For 8 crystals of space group C2/m, the volumes per atom were calculated with LDA, using the unnamed plane-wave code. The values are collected below. The mean atomic mass is read off the formula, so it does not depend on the calculations.

| crystal | mean atomic mass (u) | volume per atom (Å³) |
|---|---|---|
| Te | 127.60 | 30.65 |
| I | 126.90 | 35.53 |
| InSe | 96.90 | 24.66 |
| NbAs2 | 80.92 | 17.39 |
| Ni3Se4 | 70.28 | 15.51 |
| CoGe | 65.78 | 12.48 |
| Mg3Zr | 41.03 | 20.50 |
| C | 12.01 | 8.72 |

The volume per atom ranges from 8.72 Å³ for C up to 35.53 Å³ for I. The volume per atom and the mean atomic mass tend to go together. A larger volume per atom usually comes with a higher mean atomic mass. Compare Mg3Zr and Ni3Se4: the volume per atom is 20.50 Å³ for Mg3Zr and 15.51 Å³ for Ni3Se4, while the mean atomic mass is 41.03 u and 70.28 u. So here the larger volume per atom goes with the lower mean atomic mass. Compared with measurement, LDA usually underestimates volumes slightly and so overestimates densities slightly.